**Results for films with (010) faces that contain sulfur: minimum direct gap and electron affinity**

Each of the 8 films with (010) faces that contain sulfur in the table was calculated with SCAN in VASP 6.6.1, and the rows give the resulting minimum direct gap and electron affinity. The geometries come from a prior relaxation with PBEsol, a method other than the one used for the properties.

```
crystal,crystal structure,film,minimum direct gap (eV),electron affinity (eV)
Rb2S(010),Pnma,10.1 Å,2.02,0.938
Na2Zn2S3(010),P2_1/c,3.5 Å,3.09,1.863
Mg2SeS(010),Pmmn,21.3 Å,2.81,2.692
PbSO3(010),P2_1/m,10.6 Å,3.40,3.061
Zn3Hg2SeS4(010),Imm2,4.0 Å,1.81,3.741
Ge3TeSeS(010),Cm,7.9 Å,0.93,4.119
ZnCd2SeS2(010),Imm2,18.2 Å,1.74,4.241
Cu2SnS3(010),Cc,11.4 Å,0.24,4.850
```

In most pairs of crystals, the one with the larger minimum direct gap has the smaller electron affinity. Compare PbSO3(010) with Rb2S(010): although PbSO3(010) has the larger minimum direct gap, 3.40 eV as opposed to 2.02 eV, its electron affinity (3.061 eV) is larger than that of Rb2S(010) (0.938 eV). No crystal here exceeds Cu2SnS3(010) in electron affinity, which reaches 4.850 eV, and none falls below Rb2S(010), which comes to 0.938 eV.